# Computed values: density of states near the Fermi level, change in volume per atom and substitution energy of point defects in crystals that contain titanium

Calculations with r2SCAN in VASP 6.6.1 gave the density of states near the Fermi level, change in volume per atom and substitution energy of 13 point defects in crystals that contain titanium. These values are collected in the table.

```
crystal    crystal structure                      defect  DOS within 0.4 eV of the Fermi level (states/eV per atom)  change in volume (%)  substitution energy (eV)
TiC                rock salt  Sc-doped, cell of 32 atoms                                                       0.15                  1.33                       1.3
HfTiC2                  R-3m   P-doped, cell of 28 atoms                                                       0.15                  3.26                       0.6
TiNbC2                  R-3m   B-doped, cell of 28 atoms                                                       0.30                  0.68                       0.6
TiNiSi4               P4/mmm  Co-doped, cell of 24 atoms                                                       0.32                 -0.04                       0.0
HfTiN2                P4/mmm   V-doped, cell of 32 atoms                                                       0.39                 -1.59                       1.5
ZrTiN2                  R-3m  Mo-doped, cell of 28 atoms                                                       0.40                  0.29                       3.0
TiN                rock salt   H-doped, cell of 32 atoms                                                       0.41                 -0.24                       2.8
Ti8C5                   R-3m   B-doped, cell of 26 atoms                                                       0.51                  1.41                       1.4
HfTiC                   Cmmm   V-doped, cell of 24 atoms                                                       0.52                 -1.07                       0.4
Zr3Ti2Si3           P6_3/mcm  Hf-doped, cell of 32 atoms                                                       0.53                  0.98                       0.2
TiPdGe                 P-62m  Sb-doped, cell of 27 atoms                                                       0.55                  2.15                       0.4
TiCrP                  P-62m  Nb-doped, cell of 27 atoms                                                       0.65                  2.47                       0.5
Ti3Sn               P6_3/mmc  Cd-doped, cell of 24 atoms                                                       1.08                 -0.08                       1.3
```

In change in volume per atom, P-doped HfTiC2 leads the table with 3.26 %. V-doped HfTiN2 comes last with -1.59 %. Sorting by the change in volume per atom does not sort the substitution energy in any clear way.

The defects are neutral. Their energies are for atoms exchanged with the pure elements.